## Table of formation energy, elastic constant C13 and Debye temperature for crystals of two elements

Listed here are 17 crystals of two elements with their formation energy, elastic constant C13 and Debye temperature. I obtained every value from PBE calculations run in SIESTA.

```
crystal          formation energy (eV/atom)  C13 (GPa)  elastic Debye temperature (K)
BaLi5 (P6/mmm)                        -0.01          8                          191.9
Ta2Mo (P-3m1)                         -0.10        182                          267.4
AlSb (wurtzite)                       -0.19         23                          281.1
NiS (NiAs type)                       -0.33        103                          287.9
GaAs (wurtzite)                       -0.35         20                          312.8
TiH2 (I4/mmm)                         -0.57        121                          393.6
SiGe (wurtzite)                        0.05         25                          446.2
NiRu (P4/mmm)                          0.16        204                          477.8
HfN (NiAs type)                       -1.87        116                          484.2
Ti2Al3 (R-3m)                         -0.11         54                          512.8
NbP (I4_1md)                          -1.04        127                          528.0
AlP (wurtzite)                        -0.64         39                          532.3
WO3 (P6/mmm)                          -2.20         32                          564.7
NbO2 (P4_2/mnm)                       -2.55        169                          588.9
Si3N4 (P6_3/m)                        -1.17         94                          920.3
AlN (wurtzite)                        -1.53         96                          924.4
BN (wurtzite)                         -1.44         57                         1896.9
```

Where the formation energy is higher, the Debye temperature tends to be lower. NiRu and AlSb go against this: NiRu has the higher formation energy of the two (0.16 eV/atom against -0.19 eV/atom), yet its Debye temperature is higher (477.8 K against 281.1 K). The Debye temperature is highest for BN and lowest for BaLi5.